# Table of Fermi velocity and Young's modulus for crystals of space group P-6m2

Calculated data: Fermi velocity and Young's modulus of 6 crystals of space group P-6m2. Method: r2SCAN. Program: VASP. Mean atomic mass comes from the formula alone, not from the calculations.

```json
[
  {"crystal": "InAg3", "mean atomic mass (u)": 110, "mean Fermi velocity (×10⁵ m/s)": 11.9, "Young's modulus (GPa)": 62},
  {"crystal": "BaAlPb", "mean atomic mass (u)": 124, "mean Fermi velocity (×10⁵ m/s)": 5.8, "Young's modulus (GPa)": 60},
  {"crystal": "BaAlSn", "mean atomic mass (u)": 94, "mean Fermi velocity (×10⁵ m/s)": 5.3, "Young's modulus (GPa)": 74},
  {"crystal": "BaAlSi", "mean atomic mass (u)": 64, "mean Fermi velocity (×10⁵ m/s)": 4.9, "Young's modulus (GPa)": 96},
  {"crystal": "TaMoN2", "mean atomic mass (u)": 76, "mean Fermi velocity (×10⁵ m/s)": 4.7, "Young's modulus (GPa)": 497},
  {"crystal": "BaAlGa", "mean atomic mass (u)": 78, "mean Fermi velocity (×10⁵ m/s)": 3.4, "Young's modulus (GPa)": 69}
]
```

The Young's modulus mostly runs against the mean atomic mass. A higher mean atomic mass tends to mean a lower Young's modulus. An example that breaks the trend is BaAlSn, whose mean atomic mass of 94 u is higher than the 78 u of BaAlGa, but whose Young's modulus of 74 GPa is higher than the 69 GPa of BaAlGa. The Young's modulus of TaMoN2 is 497 GPa, the highest here. The Young's modulus of BaAlPb is 60 GPa, the lowest here.